For 19 crystals that contain tantalum, the table gives the density of states near the Fermi level and formation energy as calculated with r2SCAN in VASP. Only the mean atomic mass comes from the formula. It is not an outcome of the calculations.

```json
[
  {"crystal": "TaSi3Ge2C2", "structure": "P3m1", "DOS within 0.2 eV of the Fermi level (states/eV per atom)": 0.34, "formation energy (eV/atom)": 0.227, "mean atomic mass (u)": 54.31},
  {"crystal": "Ta8Co", "structure": "I4/mmm", "DOS within 0.2 eV of the Fermi level (states/eV per atom)": 0.93, "formation energy (eV/atom)": 0.009, "mean atomic mass (u)": 167.39},
  {"crystal": "TaNbGe2", "structure": "R-3m", "DOS within 0.2 eV of the Fermi level (states/eV per atom)": 0.62, "formation energy (eV/atom)": -0.027, "mean atomic mass (u)": 104.78},
  {"crystal": "Ta2SiGe", "structure": "Cmmm", "DOS within 0.2 eV of the Fermi level (states/eV per atom)": 0.40, "formation energy (eV/atom)": -0.136, "mean atomic mass (u)": 115.65},
  {"crystal": "Ta5CoMo4", "structure": "P4/mmm", "DOS within 0.2 eV of the Fermi level (states/eV per atom)": 0.65, "formation energy (eV/atom)": -0.151, "mean atomic mass (u)": 134.75},
  {"crystal": "MgScTaAs", "structure": "Pmmn", "DOS within 0.2 eV of the Fermi level (states/eV per atom)": 0.61, "formation energy (eV/atom)": -0.158, "mean atomic mass (u)": 81.28},
  {"crystal": "Ta2SiC", "structure": "Pmc2_1", "DOS within 0.2 eV of the Fermi level (states/eV per atom)": 0.29, "formation energy (eV/atom)": -0.185, "mean atomic mass (u)": 100.50},
  {"crystal": "TaNb4C5", "structure": "Amm2", "DOS within 0.2 eV of the Fermi level (states/eV per atom)": 0.80, "formation energy (eV/atom)": -0.268, "mean atomic mass (u)": 61.26},
  {"crystal": "TaNi3", "structure": "Pmmn", "DOS within 0.2 eV of the Fermi level (states/eV per atom)": 0.59, "formation energy (eV/atom)": -0.331, "mean atomic mass (u)": 89.26},
  {"crystal": "TaWSi", "structure": "Ima2", "DOS within 0.2 eV of the Fermi level (states/eV per atom)": 0.64, "formation energy (eV/atom)": -0.364, "mean atomic mass (u)": 130.96},
  {"crystal": "Ta2WC3", "structure": "P-3m1", "DOS within 0.2 eV of the Fermi level (states/eV per atom)": 0.36, "formation energy (eV/atom)": -0.394, "mean atomic mass (u)": 96.96},
  {"crystal": "TaNbSiC", "structure": "R3m", "DOS within 0.2 eV of the Fermi level (states/eV per atom)": 0.63, "formation energy (eV/atom)": -0.424, "mean atomic mass (u)": 78.49},
  {"crystal": "TiTaWC3", "structure": "I4mm", "DOS within 0.2 eV of the Fermi level (states/eV per atom)": 0.29, "formation energy (eV/atom)": -0.588, "mean atomic mass (u)": 74.78},
  {"crystal": "Ta3Nb2C5", "structure": "I4/mmm", "DOS within 0.2 eV of the Fermi level (states/eV per atom)": 0.32, "formation energy (eV/atom)": -0.669, "mean atomic mass (u)": 78.87},
  {"crystal": "Ta2Se3", "structure": "P2_1/m", "DOS within 0.2 eV of the Fermi level (states/eV per atom)": 0.40, "formation energy (eV/atom)": -0.845, "mean atomic mass (u)": 119.76},
  {"crystal": "Zr2Ta3C5", "structure": "I4/mmm", "DOS within 0.2 eV of the Fermi level (states/eV per atom)": 0.28, "formation energy (eV/atom)": -0.857, "mean atomic mass (u)": 78.54},
  {"crystal": "TaNbN2", "structure": "Cm", "DOS within 0.2 eV of the Fermi level (states/eV per atom)": 0.23, "formation energy (eV/atom)": -0.941, "mean atomic mass (u)": 75.47},
  {"crystal": "Ta3NbN4", "structure": "Imm2", "DOS within 0.2 eV of the Fermi level (states/eV per atom)": 0.03, "formation energy (eV/atom)": -1.360, "mean atomic mass (u)": 86.47},
  {"crystal": "BaTaAsO2", "structure": "P4/mmm", "DOS within 0.2 eV of the Fermi level (states/eV per atom)": 0.17, "formation energy (eV/atom)": -2.052, "mean atomic mass (u)": 85.04}
]
```

Crystals with a higher formation energy tend to have a higher density of states near the Fermi level as well, though not without exception. Compare TaSi3Ge2C2 and TaWSi: the first has the higher formation energy, 0.227 eV/atom against −0.364 eV/atom, but its density of states near the Fermi level is lower, 0.34 states/eV per atom against 0.64 states/eV per atom.

Likewise, Ta2SiC has the higher formation energy when compared with TaNbSiC (−0.185 eV/atom against −0.424 eV/atom), but the density of states near the Fermi level of Ta2SiC, 0.29 states/eV per atom, is lower than that of TaNbSiC, 0.63 states/eV per atom. The density of states near the Fermi level ranges from 0.03 states/eV per atom for Ta3NbN4 to 0.93 states/eV per atom for Ta8Co.